## Calculated band gap and formation energy for crystals of space group R-3m that contain tellurium

We calculated the band gap and formation energy of 15 crystals of space group R-3m that contain tellurium with PBEsol in Quantum ESPRESSO 7.5. The table gives the values. The mean atomic mass was derived from the formula of each crystal rather than calculated.

```json
[
  {"crystal": "GeBi2Te2Se2", "mean atomic mass (u)": 129, "band gap (eV)": 0.000, "formation energy (eV/atom)": -0.0422},
  {"crystal": "VAgTe2", "mean atomic mass (u)": 104, "band gap (eV)": 0.000, "formation energy (eV/atom)": -0.0696},
  {"crystal": "AgSbTe2", "mean atomic mass (u)": 121, "band gap (eV)": 0.000, "formation energy (eV/atom)": -0.0812},
  {"crystal": "AgBiTe2", "mean atomic mass (u)": 143, "band gap (eV)": 0.000, "formation energy (eV/atom)": -0.1368},
  {"crystal": "Bi4Te3", "mean atomic mass (u)": 174, "band gap (eV)": 0.000, "formation energy (eV/atom)": -0.1624},
  {"crystal": "CdPb3Te4", "mean atomic mass (u)": 156, "band gap (eV)": 0.260, "formation energy (eV/atom)": -0.3404},
  {"crystal": "SnPb4Te5", "mean atomic mass (u)": 159, "band gap (eV)": 0.443, "formation energy (eV/atom)": -0.3565},
  {"crystal": "Sn4TeSe3", "mean atomic mass (u)": 105, "band gap (eV)": 0.000, "formation energy (eV/atom)": -0.4032},
  {"crystal": "Cd4TeSe3", "mean atomic mass (u)": 102, "band gap (eV)": 0.000, "formation energy (eV/atom)": -0.4035},
  {"crystal": "Pb4TeSe3", "mean atomic mass (u)": 149, "band gap (eV)": 0.296, "formation energy (eV/atom)": -0.4945},
  {"crystal": "Pb5TeSe2S2", "mean atomic mass (u)": 139, "band gap (eV)": 0.272, "formation energy (eV/atom)": -0.5067},
  {"crystal": "Mg2TeSe", "mean atomic mass (u)": 64, "band gap (eV)": 0.477, "formation energy (eV/atom)": -1.0174},
  {"crystal": "K4TeSe", "mean atomic mass (u)": 60, "band gap (eV)": 2.012, "formation energy (eV/atom)": -1.0346},
  {"crystal": "Ca2TeSe", "mean atomic mass (u)": 72, "band gap (eV)": 1.349, "formation energy (eV/atom)": -1.8418},
  {"crystal": "Sr2TeSe", "mean atomic mass (u)": 95, "band gap (eV)": 1.603, "formation energy (eV/atom)": -1.9005}
]
```

The band gap increased step by step along Mg2TeSe 0.477 eV, Ca2TeSe 1.349 eV, Sr2TeSe 1.603 eV, where only one element changed, going down its group. A larger band gap tended to go with a lower formation energy in this set. Comparing CdPb3Te4 with Cd4TeSe3 went against the tendency: the band gap of CdPb3Te4 was larger (0.260 eV against 0.000 eV), yet its formation energy was higher (-0.3404 eV/atom against -0.4035 eV/atom).